**Films that contain lutetium: density of states near the Fermi level and work function**

The table lists the density of states near the Fermi level and work function of 13 films that contain lutetium, calculated with PBE in SIESTA 5.4.2.

```
crystal          crystal structure                     film  DOS within 0.2 eV of the Fermi level (states/eV per atom)  work function (eV)
Li2LuIn(110)               Heusler                    9.6 Å                                                      0.661               2.712
LuH2(111)                        –   14 Å, H at the surface                                                      0.159               2.764
LuZrSb(100)                 I4/mmm                    6.4 Å                                                      1.107               3.132
Lu5H8I2(111)                     –   14 Å, I at the surface                                                      0.149               3.272
LuGa3(111)              Cu3Au type                    4.9 Å                                                      0.542               3.364
Lu5H8Br2(111)                    –  14 Å, Br at the surface                                                      0.147               3.559
LuInCu2(110)               Heusler                    7.0 Å                                                      0.618               3.638
LuRuS2(11-20)                 R-3m                    5.8 Å                                                      0.656               3.688
LuScBiSb(11-20)                  –   9 Å, Bi at the surface                                                      0.307               3.835
LuMnCoSi2(100)               I-4m2                    7.7 Å                                                      0.857               3.946
LuAuGe(11-20)               P6_3mc                    6.7 Å                                                      0.590               4.152
LuNi2B2C(100)               I4/mmm                    3.5 Å                                                      0.551               4.199
Lu5H8N2(111)                     –   14 Å, N at the surface                                                      0.595               6.062
```

Sorting the rows by density of states near the Fermi level leaves the work function without any recognisable pattern. Of all entries, Lu5H8N2(111) has the largest work function (6.062 eV) and Li2LuIn(110) the smallest work function (2.712 eV).